**Table of maximum atomic spin moment and maximum gap near the Fermi level for point defects in crystals that contain cobalt**

The table lists the maximum atomic spin moment and maximum gap near the Fermi level of 6 point defects in crystals that contain cobalt, all calculated with PBE in VASP.

```
crystal,crystal structure,defect,max. spin moment of an atom (μB),max. gap near the Fermi level (eV)
CoCO3,R-3c,25% Cu,2.681,0.88
AlCo2O4,Imma,"Co-on-Al antisite, cell of 28 atoms",2.424,0.49
LiCoO2,R-3m,"H interstitial, +2% biaxial strain in the (0001) plane, cell of 29 atoms",2.524,0.38
LiCoF4,P2_1/c,"Co vacancy, cell of 35 atoms",1.997,0.31
CoCl2,–,"Cl vacancy, sheet, cell of 35 atoms",2.491,0.28
MgCoO2,Pmn2_1,"Co vacancy, cell of 31 atoms",2.668,0.27
```

The maximum atomic spin moment is largest for CoCO3 with 25% Cu and smallest for the Co vacancy in LiCoF4: 2.681 μB against 1.997 μB. We see no clear link between the maximum gap near the Fermi level and the maximum atomic spin moment here.